Listed here are 6 crystals of four elements and their minimum direct gap, density and formation energy, each value calculated by the unnamed code with HSE06.

| crystal | structure | minimum direct gap (eV) | density (g/cm³) | formation energy (eV/atom) |
|---|---|---|---|---|
| Ba2LaTaO6 | R-3 | 5.3 | 7.120 | -3.19 |
| MgSn2Pb2Se5 | Imm2 | 0.6 | 6.603 | -0.64 |
| ZnCd4Te4Se | I-4m2 | 1.5 | 5.605 | -0.62 |
| CdAg2SiS4 | I-42m | 2.3 | 4.468 | -0.57 |
| In2Ag2TeSe3 | C2 | 0.9 | 5.663 | -0.51 |
| Al2Ga4Sb3P3 | P3m1 | 0.2 | 4.445 | -0.30 |

- The formation energy of Al2Ga4Sb3P3, -0.30 eV/atom, is the highest in the table. That of Ba2LaTaO6, -3.19 eV/atom, is the lowest.
- A higher formation energy generally goes with a lower density here, though not in every case.
- Compare In2Ag2TeSe3 and ZnCd4Te4Se. In2Ag2TeSe3 has a higher formation energy (-0.51 eV/atom vs -0.62 eV/atom), but its density is higher: 5.663 g/cm³ vs 5.605 g/cm³.